# Table of maximum atomic spin moment and density of states near the Fermi level for point defects in crystals that contain nickel

Below are 11 point defects in crystals that contain nickel. For each one, Quantum ESPRESSO calculations at the r2SCAN level give the maximum atomic spin moment and density of states near the Fermi level shown. All calculations use geometries relaxed beforehand with PBEsol.

```
crystal   crystal structure                               defect  max. spin moment of an atom (μB)  DOS within 0.4 eV of the Fermi level (states/eV per atom)
NiRu2                 P-3m1                               25% Co                              2.03                                                      1.153
MnNi              CsCl type                               25% Pt                              3.91                                                      0.406
NiPd                   R-3m                               25% Co                              2.26                                                      1.136
CoNiPd                 P3m1                               25% Mn                              3.79                                                      0.882
CoNiPt                 P3m1                               25% Cu                              2.13                                                      0.889
Fe2Ni5Pt               Cmmm                               25% Ru                              3.39                                                      0.631
FeCoNiPd               Pmmm                               25% Cu                              3.34                                                      0.493
AlNi              CsCl type                             6.25% Cr                              3.06                                                      0.431
FeNi3            Cu3Au type  Fe-on-Ni antisite, cell of 32 atoms                              3.29                                                      0.549
MnFe2Ni9             P4/mmm                             11.1% Li                              3.71                                                      0.487
Ni2Pt                 P-3m1                               25% Al                              0.89                                                      0.913
```

Sort the table by density of states near the Fermi level, and the maximum atomic spin moment mostly decreases along it. Compare CoNiPd with 25% Mn and AlNi with 6.25% Cr: the density of states near the Fermi level is 0.882 states/eV per atom for CoNiPd with 25% Mn and 0.431 states/eV per atom for AlNi with 6.25% Cr, while the maximum atomic spin moment is 3.79 μB and 3.06 μB. So CoNiPd with 25% Mn has the higher density of states near the Fermi level but a larger maximum atomic spin moment.